This table holds calculated ionisation energy, electron affinity, band gap and mean nearest-neighbour distance for 8 films with (0001) faces that contain oxygen. The calculations used PBEsol and were run in VASP.

\begin{tabular}{lrrrrrr}
\hline
crystal & crystal structure & film & ionisation energy (eV) & electron affinity (eV) & band gap (eV) & mean nearest-neighbour distance (Å) \\
\hline
Al2O3(0001) & – & 11 Å, Al at the surface & 6.64 & 1.8 & 4.876 & 1.812 \\
LuOF(0001) & R-3m & 18.6 Å & 6.53 & 2.0 & 4.480 & 2.259 \\
Sc2O3(0001) & R-3c & 9.4 Å & 8.09 & 4.0 & 4.119 & 2.022 \\
LiNbO3(0001) & R-3 & 4.7 Å & 6.65 & 2.6 & 4.070 & 1.899 \\
Y3AlO6(0001) & – & 10 Å, Al at the surface & 6.25 & 2.2 & 4.052 & 2.045 \\
AlGaO3(0001) & R-3 & 13.3 Å & 6.65 & 2.9 & 3.748 & 1.863 \\
AlCoO3(0001) & R-3 & 4.3 Å & 3.89 & 3.0 & 0.895 & 1.761 \\
Ga3NO3(0001) & P6\_3/m & 7.8 Å & 5.36 & 4.7 & 0.711 & 1.814 \\
\hline
\end{tabular}

A larger electron affinity tends to go with a smaller band gap. This is a tendency, not a strict rule. The tendency does not hold for Sc2O3(0001) and Y3AlO6(0001). Here Sc2O3(0001) has the larger electron affinity, 4.0 eV against 2.2 eV, but a larger band gap, 4.119 eV against 4.052 eV. For Ga3NO3(0001) the electron affinity is 4.7 eV, the largest value here. For Al2O3(0001) it is 1.8 eV, the smallest value.